Calculated formation energy and density of crystals of space group F-43m

For 11 crystals of space group F-43m, the formation energy and density given here were obtained from PBEsol calculations carried out with ABINIT. Unlike the other columns, the mean atomic mass is derived from the formula rather than calculated.

```
crystal      formation energy (eV/atom)  density (g/cm³)  mean atomic mass (u)
HfTaAl4                          -0.310            8.008                    78
RbKTiCl6                         -1.887            2.702                    43
CsRbScTlCl6                      -1.925            3.480                    68
TiAlWMo                          -0.124            9.629                    89
BaSrTiNbO6                       -3.110            6.032                    46
BaSrHfNbO6                       -3.159            7.221                    59
HfTiAl4                          -0.386            5.661                    56
BaSrZrNbO6                       -3.129            6.082                    51
NbVMo2                           -0.080            9.164                    84
HfSi5N8                          -1.132            5.601                    31
CsRbAl2Cl6                       -1.572            2.939                    49
```

There is a general tendency for the density to be higher in crystals whose mean atomic mass is higher. CsRbScTlCl6 and BaSrTiNbO6 go against this: CsRbScTlCl6 has the higher mean atomic mass of the two (68 u against 46 u), yet its density is lower (3.480 g/cm³ against 6.032 g/cm³). Although its atoms are heavier, CsRbScTlCl6 is the less dense of the two because they take up more room, with a volume per atom of 32.465 Å³ against 12.710 Å³ for BaSrTiNbO6. Density is the mean atomic mass divided by the volume per atom, so the larger volume accounts for the result. Going down the group in the series BaSrTiNbO6 6.032 g/cm³, BaSrZrNbO6 6.082 g/cm³, BaSrHfNbO6 7.221 g/cm³, the density rises at each step.